Crystals that contain barium: minimum direct gap and formation energy

Listed: minimum direct gap and formation energy of 18 crystals that contain barium. All values were calculated with PBE in Quantum ESPRESSO.

| crystal | structure | minimum direct gap (eV) | formation energy (eV/atom) |
|---|---|---|---|
| BaCa2F6 | Immm | 6.83 | −3.863 |
| Ba2SrHf3O9 | P4/mmm | 4.00 | −3.362 |
| BaSrZr2O6 | I-42m | 3.52 | −3.284 |
| BaSrZr2O6 | Amm2 | 3.54 | −3.276 |
| BaSrZr2O6 | Cmmm | 3.41 | −3.276 |
| BaSrZr2O6 | Fm-3m | 3.25 | −3.268 |
| Ba7CaZr8O24 | Pm-3m | 3.19 | −3.265 |
| BaLiGaF6 | P312 | 6.24 | −3.162 |
| Ba2ScTaO6 | Amm2 | 1.82 | −3.132 |
| Ba2HfSi2O8 | P4bm | 4.48 | −3.090 |
| Ba2ScNbO6 | P4/mmm | 0.76 | −3.066 |
| Ba2YNbO6 | P4/mmm | 0.25 | −2.979 |
| Ba3ZrHfSnO9 | Amm2 | 3.72 | −2.914 |
| Ba4SrO5 | I4/mmm | 2.25 | −2.530 |
| BaTe | rock salt | 1.98 | −1.809 |
| BaMg2As2 | P-3m1 | 1.35 | −0.954 |
| BaCu2PBr | I4mm | 0.70 | −0.774 |
| BaHgPbSe3 | P-6 | 1.06 | −0.565 |

A higher formation energy tends to go with a smaller minimum direct gap, though not in every case. Against the tendency, the minimum direct gap of BaLiGaF6 is larger than that of BaSrZr2O6 (I-42m) (6.24 eV against 3.52 eV), although BaLiGaF6 has the higher formation energy (−3.162 eV/atom against −3.284 eV/atom). Averaged over the 12 crystals that contain oxygen, the formation energy is −3.120 eV/atom. Over the remaining crystals it is −1.855 eV/atom. A clear difference in the minimum direct gap (6.24 eV against 1.82 eV) is found between BaLiGaF6 and Ba2ScTaO6, despite almost equal formation energies (−3.162 eV/atom against −3.132 eV/atom). BaHgPbSe3 has the highest formation energy (−0.565 eV/atom) and BaCa2F6 the lowest formation energy (−3.863 eV/atom).